# Computed change in volume per atom, substitution energy and distance to the site's neighbours for point defects in crystals that contain phosphorus

The table below holds the change in volume per atom, substitution energy and distance to the site's neighbours of 8 point defects in crystals that contain phosphorus, obtained from PET-MAD-S 1.6 calculations performed in UPET.

```
crystal,crystal structure,defect,change in volume (%),substitution energy (eV),mean distance to neighbours (Å)
Nb4CoP,P4/mcc,"Te-doped, cell of 24 atoms",3.28,2.98,2.7548
AlInB2P4,R3m,"Si-doped, cell of 32 atoms",2.88,-0.49,2.2962
AlGa3PN3,P3m1,"Hg-doped, cell of 32 atoms",2.40,2.89,2.2667
GaP,zinc blende,"Ge-doped, cell of 32 atoms",0.99,1.67,2.3755
Ga2InAs2P,Imm2,"Ge-doped, cell of 30 atoms",0.89,1.46,2.4701
TaNbP2,Imm2,"Si-doped, cell of 36 atoms",0.37,1.29,2.5675
AlIn5P6,Pm,"S-doped, cell of 24 atoms",0.30,-0.38,2.6429
Al2In2AsP3,Pmm2,"Ge-doped, cell of 32 atoms",0.10,1.66,2.3866
```

The largest distance to the site's neighbours belongs to Te-doped Nb4CoP (2.7548 Å), the smallest to Hg-doped AlGa3PN3 (2.2667 Å). The data give no clear link between the change in volume per atom and the distance to the site's neighbours. For the 3 crystals that contain gallium, the distance to the site's neighbours averages 2.3708 Å, compared with 2.5296 Å for the rest.

Only neutral defects are treated, with energies computed for exchange of atoms with the pure elements.